# Computed maximum atomic spin moment and density of states near the Fermi level of point defects in crystals that contain vanadium

Each row of the table is one of 9 point defects in crystals that contain vanadium, and the columns give the maximum atomic spin moment and density of states near the Fermi level. All values come from calculations with PBE+D3(BJ), run in GPAW.

| crystal | crystal structure | defect | max. spin moment of an atom (μB) | DOS within 0.4 eV of the Fermi level (states/eV per atom) |
|---|---|---|---|---|
| VMoSe3S | P3m1 | 16.7% P, −1% biaxial strain in the (0001) plane | 0.61 | 0.234 |
| VWO4 | P-6m2 | F-doped, cell of 24 atoms | 0.36 | 0.265 |
| VMoSeS3 | P3m1 | Nb-doped, cell of 24 atoms | 0.80 | 0.275 |
| VCrS4 | P-6m2 | Cr-on-V antisite, cell of 24 atoms | 0.24 | 0.358 |
| VBiP2Br2 | Pm | Br vacancy (2-fold site), cell of 23 atoms | 0.97 | 0.439 |
| VS2 | P6_3/mmc | F interstitial, cell of 25 atoms | 0.74 | 0.460 |
| V2SeS3 | P3m1 | Br-doped, cell of 24 atoms | 0.76 | 0.534 |
| TiVI6 | P-31m | C interstitial, cell of 25 atoms | 2.13 | 0.555 |
| ScVTe2Se2 | P-6m2 | Bi-doped, cell of 24 atoms | 0.97 | 0.720 |

The highest density of states near the Fermi level in the table belongs to Bi-doped ScVTe2Se2, at 0.720 states/eV per atom. The lowest belongs to VMoSe3S with 16.7% P, at 0.234 states/eV per atom. Crystals with a higher density of states near the Fermi level mostly have a larger maximum atomic spin moment as well, though not in every case. Compare the Cr-on-V antisite in VCrS4 with VMoSe3S with 16.7% P. Although the Cr-on-V antisite in VCrS4 has the higher density of states near the Fermi level (0.358 states/eV per atom, against 0.234 states/eV per atom for VMoSe3S with 16.7% P), its maximum atomic spin moment of 0.24 μB is smaller than the 0.61 μB of VMoSe3S with 16.7% P.